## Computed ionisation energy, minimum direct gap and surface energy of films with (010) faces that contain oxygen

This file holds ionisation energy, minimum direct gap and surface energy for 8 films with (010) faces that contain oxygen. The values come from LDA calculations run in CP2K 2026.2.

| crystal | crystal structure | film | ionisation energy (eV) | minimum direct gap (eV) | surface energy (J/m²) |
|---|---|---|---|---|---|
| AlInCu2O4(010) | C2/m | 4.5 Å | 4.979 | 0.46 | 1.244 |
| Mg3Zn2O5(010) | Immm | 6.4 Å | 5.299 | 2.35 | 1.106 |
| NaNO2(010) | Imm2 | 10.8 Å | 6.438 | 1.97 | 0.534 |
| V2O5(010) | Pmmn | 11.6 Å | 6.519 | 1.26 | 0.881 |
| ZrTiO4(010) | Pc | 14.8 Å | 7.556 | 2.71 | 1.412 |
| SnSiO4(010) | Cmmm | 16.1 Å | 7.615 | 1.75 | 1.540 |
| TiSnO4(010) | Cmmm | 13.3 Å | 7.623 | 1.85 | 0.954 |
| TiO2(010) | Pbca | 13.9 Å | 8.055 | 2.27 | 1.345 |

The largest minimum direct gap belongs to ZrTiO4(010) (2.71 eV). The smallest minimum direct gap belongs to AlInCu2O4(010) (0.46 eV). The ionisation energy does not follow the minimum direct gap in any clear way in these data. For the 3 crystals that contain titanium, the minimum direct gap averages 2.28 eV. For the remaining crystals it averages 1.56 eV.